# Values of ionisation energy and band gap obtained for films with (11-20) faces

This section records the ionisation energy and band gap calculated for 6 films with (11-20) faces. All values came from WC calculations carried out in GPAW. The structures used here had previously been relaxed with LDA.

```
crystal          crystal structure             film  ionisation energy (eV)  band gap (eV)
AlInAsP(11-20)                 R3m            8.1 Å                    5.29          1.269
Zn2AsBr(11-20)                 R3m           10.1 Å                    4.97          0.776
B3SbAsP(11-20)                P3m1            3.4 Å                    5.25          1.319
ZnSiAsP(11-20)                 R3m            3.8 Å                    5.62          1.383
Si2Ge3Sn(11-20)               P3m1  8.0 Å, H-capped                    4.40          1.177
Zn2TeSe(11-20)                P3m1            8.2 Å                    5.49          2.020
```

The highest ionisation energy in the table was that of ZnSiAsP(11-20) (5.62 eV), and the lowest was that of Si2Ge3Sn(11-20) (4.40 eV). Crystals with a higher ionisation energy tended to have a larger band gap as well. One exception was AlInAsP(11-20), whose ionisation energy of 5.29 eV was higher than the 5.25 eV of B3SbAsP(11-20), while its band gap, 1.269 eV, was smaller than that of B3SbAsP(11-20), 1.319 eV. For the 3 crystals in the table that contain phosphorus, the ionisation energy averaged 5.39 eV. The remaining crystals averaged 4.95 eV.